Work function and density of states near the Fermi level across a set of films with (001) faces

For 12 films with (001) faces the table gives work function and density of states near the Fermi level. The numbers were calculated with PBE, run in SIESTA 5.4.2. We used structures already relaxed with PBEsol and did not relax them again.

```
crystal	crystal structure	film	work function (eV)	DOS within 0.2 eV of the Fermi level (states/eV per atom)
YSb(001)	rock salt	12.2 Å	3.921	0.13
Hf3C2N(001)	Immm	19.4 Å	3.356	0.25
Ag(001)	fcc	4.1 Å	4.336	0.30
TaC(001)	rock salt	6.7 Å	3.296	0.32
CrSb2(001)	Pnnm	4.7 Å	3.896	0.46
Ta2NbSi3Ge3(001)	C2	20.0 Å	4.257	0.49
AlAs(001)	rock salt	7.9 Å	4.720	0.54
NiSi(001)	Pnma	5.5 Å	4.114	0.58
Hf2Ti3N5(001)	Immm	7.6 Å	3.002	0.64
Ni2Pt(001)	Immm	15.5 Å	4.014	1.56
W(001)	bcc	4.7 Å	3.671	1.78
Pd(001)	–	10 Å, Pd at the surface	4.925	2.01
```

In this table, work function and density of states near the Fermi level show no clear relation. Pd(001) has the highest density of states near the Fermi level in the table, 2.01 states/eV per atom, while YSb(001) has the lowest, 0.13 states/eV per atom.